This table gives calculated values of the ionisation energy, band gap and electron affinity for 8 films that contain oxygen, obtained with rVV10 in VASP 6.6.1. Structural relaxation preceded the calculations and was done with PBEsol.

```
crystal,crystal structure,film,ionisation energy (eV),band gap (eV),electron affinity (eV)
Li9AgO5(311),–,"14 Å, Ag at the surface",4.97,1.01,3.96
Mg2CdO3(010),Immm,6.7 Å,5.21,1.79,3.42
Li2O(311),–,"14 Å, Li at the surface",4.39,2.52,1.87
Ba2HfO4(001),I4/mmm,20.0 Å,3.98,2.56,1.42
Ga2O3(0001),R-3c,6.7 Å,7.35,3.06,4.29
YNbO4(001),P2/c,10.5 Å,7.34,3.60,3.73
HfO2(100),Pca2_1,5.2 Å,7.54,3.96,3.58
SiO2(110),rutile,5.9 Å,8.23,4.06,4.18
```

In most of the table, where the band gap is larger, the ionisation energy is higher as well. Compare Ba2HfO4(001) (band gap 2.56 eV, ionisation energy 3.98 eV) with Li9AgO5(311) (band gap 1.01 eV, ionisation energy 4.97 eV). The band gap is larger for Ba2HfO4(001), but the ionisation energy is lower, contrary to the tendency. Of the crystals listed, SiO2(110) has the largest band gap, 4.06 eV, and Li9AgO5(311) has the smallest, 1.01 eV.